## Table of maximum zone-centre phonon frequency without LO shift, elastic constant C13 and shear modulus for crystals that contain silicon

Values of maximum zone-centre phonon frequency without LO shift, elastic constant C13 and shear modulus for 10 crystals that contain silicon. They were calculated in SevenNet 0.13.0 with SevenNet-l3i5.

| crystal | max. phonon at Γ, no LO shift (cm⁻¹) | C13 (GPa) | shear modulus (GPa) |
|---|---|---|---|
| TaWSi3Ge (P4mm) | 428.85 | 119.33 | 85.52 |
| Ti2SiN (R3m) | 480.48 | 128.78 | 83.98 |
| TiSiC2 (R3m) | 733.03 | 94.85 | 60.62 |
| Ru4Si3Ge (R3) | 416.39 | 75.52 | 52.60 |
| Ni3Pd3Si2Ge (P-6) | 349.63 | 158.93 | 43.19 |
| CoWSi4 (P4/mmm) | 396.29 | 187.16 | 42.07 |
| SiO2 (P4_12_12) | 1172.67 | -5.52 | 40.74 |
| Co2Ni3Si10 (R-3m) | 406.74 | 139.37 | 27.89 |
| Ni2RuSi6 (I4/mmm) | 384.85 | 170.41 | 26.28 |
| CoPt2Si6 (P-3m1) | 386.98 | 130.17 | 20.14 |

CoWSi4 has the highest elastic constant C13 in the table, 187.16 GPa. SiO2 has the lowest elastic constant C13, -5.52 GPa. The elastic constant C13 mostly runs against the maximum zone-centre phonon frequency without LO shift. A higher maximum zone-centre phonon frequency without LO shift tends to mean a lower elastic constant C13. Compare Ti2SiN with Ru4Si3Ge. Ti2SiN has the higher maximum zone-centre phonon frequency without LO shift (480.48 cm⁻¹ against 416.39 cm⁻¹), but its elastic constant C13 is higher (128.78 GPa against 75.52 GPa). The 3 crystals that contain nickel have a mean elastic constant C13 of 156.24 GPa. The others have a mean elastic constant C13 of 104.33 GPa.